The table lists gap between filled and empty levels and maximum atomic spin moment for 18 point defects in crystals that contain germanium. I calculated all values with r2SCAN in the unnamed code. The structures were relaxed beforehand with PBE.

| crystal | crystal structure | defect | gap between filled and empty levels (eV) | max. spin moment of an atom (μB) |
|---|---|---|---|---|
| SiGeSnN4 | Pm | Al-doped, cell of 28 atoms | 0.00 | 0.2 |
| Si3Ge2SnN8 | Pm | Ge vacancy (site 2 of 2), cell of 27 atoms | 0.00 | 0.6 |
| SiGeO4 | P2_1/c | Ge vacancy, cell of 35 atoms | 0.00 | 0.5 |
| HfGeO4 | Cmmm | Hf vacancy, cell of 47 atoms | 0.00 | 0.6 |
| Sc2ZnGeO6 | R3 | Zn-on-Sc antisite (site 1 of 2), cell of 40 atoms | 0.00 | 0.1 |
| Mg2SiGeO6 | R3 | Mg-on-Si antisite, cell of 40 atoms | 0.00 | 0.2 |
| GeC7 | P-43m | Ge vacancy, cell of 63 atoms | 0.00 | 0.3 |
| GeSnO4 | P2_1/c | Sn vacancy, cell of 35 atoms | 0.09 | 0.7 |
| Si3Ge3N8 | Pm | Ge vacancy (site 2 of 3), cell of 41 atoms | 0.10 | 0.7 |
| Ti3GeO8 | P2/m | O vacancy (site 4 of 4), cell of 47 atoms | 0.15 | 0.3 |
| AlGaGeO5 | Pc | Al vacancy (5-fold site), cell of 31 atoms | 0.24 | 0.6 |
| Ga4GeS8 | C2/m | As-doped, cell of 39 atoms | 0.52 | 0.3 |
| Ge3N4 | P6_3/m | Ge vacancy, cell of 41 atoms | 0.68 | 0.6 |
| Si2GeO6 | C2 | Si vacancy, cell of 35 atoms | 0.75 | 0.9 |
| Si9Ge3N16 | P1 | N vacancy (site 5 of 16), cell of 27 atoms | 0.76 | 0.1 |
| HfGe5N8 | Pm | C-doped, cell of 28 atoms | 1.39 | 0.5 |
| ScInSiGeO7 | P1 | P-doped, cell of 33 atoms | 1.48 | 0.4 |
| GeO2 | P4_2/mnm | F interstitial, cell of 25 atoms | 1.87 | 0.6 |

The gap between filled and empty levels does not track the maximum atomic spin moment here, as far as I can see.